Table of maximum atomic spin moment and formation energy for crystals that contain vanadium

The values in the table are computed ones: the maximum atomic spin moment and formation energy of 14 crystals that contain vanadium, from PBEsol runs in SIESTA 5.4.2. The mean atomic mass is not a calculated property here. It is taken straight from the composition given by the formula.

```
crystal            mean atomic mass (u)  max. spin moment of an atom (μB)  formation energy (eV/atom)
ZrVSe4 (Pc)                        76.3                             1.308                      -0.884
V6GaPb (Pm-3)                      72.8                             0.236                       0.050
VPb2SbO6 (Pmm2)                    68.3                             1.116                      -1.568
HfVN2 (Imm2)                       64.4                             0.528                      -1.609
Ba2VSbO6 (Fm-3m)                   54.3                             1.732                      -2.434
Ta2NbVO8 (Imm2)                    52.8                             1.955                      -2.834
VWO4 (P2/c)                        49.8                             1.964                      -2.270
NbVRu2O8 (Immm)                    39.5                             0.384                      -1.987
Sr2VFeO6 (P4/mmm)                  37.8                             2.793                      -2.745
NbVO4 (I4_1md)                     34.6                             1.587                      -2.646
Ti6VSiC4 (P-6m2)                   34.5                             0.682                      -0.767
VC (P6_3/mmc)                      31.5                             0.120                      -0.260
Ti3VO6 (R3)                        29.1                             1.564                      -2.952
VO2 (fluorite)                     27.6                             1.092                      -2.282
```

The highest formation energy belongs to V6GaPb (0.050 eV/atom), the lowest formation energy to Ti3VO6 (-2.952 eV/atom). Crystals with a higher formation energy tend to have a smaller maximum atomic spin moment, though this is not a strict rule.

An example that breaks the trend is VWO4, which has a higher formation energy than Ti3VO6 (-2.270 eV/atom and -2.952 eV/atom) but a maximum atomic spin moment that is larger (1.964 μB and 1.564 μB). If we split the table into the 9 crystals that contain oxygen and the rest, the mean formation energy comes out at -2.413 eV/atom and -0.694 eV/atom respectively.

These results do not establish that all of the crystals can be made. Some of them have so far existed only on paper.